Using SevenNet with SevenNet-l3i5, the elastic constant C33 and elastic constant C44 were calculated for 11 crystals of space group P4mm, and the results are collected below.

| crystal | C33 (GPa) | C44 (GPa) |
|---|---|---|
| AlCoAgPt | 222.4 | 58.17 |
| MnCdFePb | 135.2 | 23.15 |
| Fe2Ag3Pd3 | 131.9 | 49.86 |
| ScTaFeRu | 135.3 | 44.66 |
| TaWSi3Ge | 407.1 | 103.42 |
| Mn2Cu2PbAs | 149.5 | 16.93 |
| AlCuIrRu | 246.6 | 106.40 |
| MnAlCoCu | 140.3 | 98.77 |
| CsRbClF | 16.8 | 1.01 |
| Ba2CoNiSe4 | 76.2 | 8.79 |
| Zr2V2SiGe | 240.0 | 55.54 |

Of all entries, the elastic constant C33 is highest for TaWSi3Ge, at 407.1 GPa, and lowest for CsRbClF, at 16.8 GPa. In general, the elastic constant C33 is higher where the elastic constant C44 is higher, although the trend is not strict. The tendency does not hold for Fe2Ag3Pd3 and Mn2Cu2PbAs. Although Fe2Ag3Pd3 has a higher elastic constant C44 (49.86 GPa, against 16.93 GPa for Mn2Cu2PbAs), its elastic constant C33 of 131.9 GPa is lower than the 149.5 GPa of Mn2Cu2PbAs.